## Calculated band gap and ionisation energy of films with (11-20) faces that contain phosphorus

Using PySCF 2.15.1 and PBE, we obtained the band gap and ionisation energy of 9 films with (11-20) faces that contain phosphorus, listed in the table that follows. Before the calculations reported here, each structure was relaxed with PBEsol.

| crystal | crystal structure | film | band gap (eV) | ionisation energy (eV) |
|---|---|---|---|---|
| GeSnPCl(11-20) | R3m | 3.9 Å | 0.67 | 4.4 |
| In5As4P(11-20) | R3m | 6.4 Å | 0.46 | 4.9 |
| In3As2P(11-20) | P3m1 | 6.4 Å | 0.47 | 4.9 |
| InBP2(11-20) | R3m | 7.3 Å | 0.61 | 5.1 |
| Cd2PCl(11-20) | P3m1 | 8.6 Å | 0.99 | 5.3 |
| AlInSbP(11-20) | R3m | 4.2 Å | 1.71 | 5.3 |
| AlIn4AsP4(11-20) | R3m | 6.2 Å | 0.62 | 5.4 |
| AlGaPN(11-20) | P3m1 | 3.5 Å | 2.51 | 5.6 |
| AlInP2(11-20) | R3m | 8.0 Å | 1.48 | 5.7 |

Crystals with a larger band gap tend to have a higher ionisation energy as well, though not necessarily without exceptions. One departure concerns GeSnPCl(11-20) and InBP2(11-20). With 0.67 eV, GeSnPCl(11-20) has a larger band gap than InBP2(11-20) with 0.61 eV, but its ionisation energy is lower: 4.4 eV compared with 5.1 eV. The ionisation energy is highest for AlInP2(11-20) (5.7 eV) and lowest for GeSnPCl(11-20) (4.4 eV). Splitting the table, we find a mean ionisation energy of 5.5 eV for the 4 crystals that contain aluminium and of 4.9 eV for all others.